### Formation energy, lattice parameter a and lattice parameter b for a set of crystals of space group Immm that contain nitrogen

This table collects formation energy, lattice parameter a and lattice parameter b for 12 crystals of space group Immm that contain nitrogen, each calculated with PBE in Quantum ESPRESSO 7.5.

```
crystal    formation energy (eV/atom)  a (Å)  b (Å)
Sc3S2N                          -1.83  3.421   5.01
Sc3SN2                          -1.81  3.291   4.87
Y2ScIn2N5                       -0.93  3.374   4.78
Zr3CN2                          -1.53  3.279   4.63
Hf3CN2                          -1.54  3.242   4.57
Sc2GaN3                         -1.23  3.139   4.51
Hf2TiN3                         -1.72  3.162   4.46
Hf3V2N5                         -1.40  3.124   4.44
Zr2VCN2                         -1.19  3.212   4.44
ZrTi2V2N5                       -1.39  3.029   4.30
Ti3CN2                          -1.49  3.021   4.27
Ti2CrN3                         -1.31  2.986   4.22
```

As a rule, the entries with a larger lattice parameter b are also those with a larger lattice parameter a. Compare Sc2GaN3 with Zr2VCN2. Sc2GaN3 has the larger lattice parameter b, 4.51 Å against 4.44 Å, and still its lattice parameter a of 3.139 Å is smaller than the 3.212 Å of Zr2VCN2. A mean lattice parameter a of 3.050 Å holds for the 4 crystals that contain titanium, against 3.260 Å for the rest.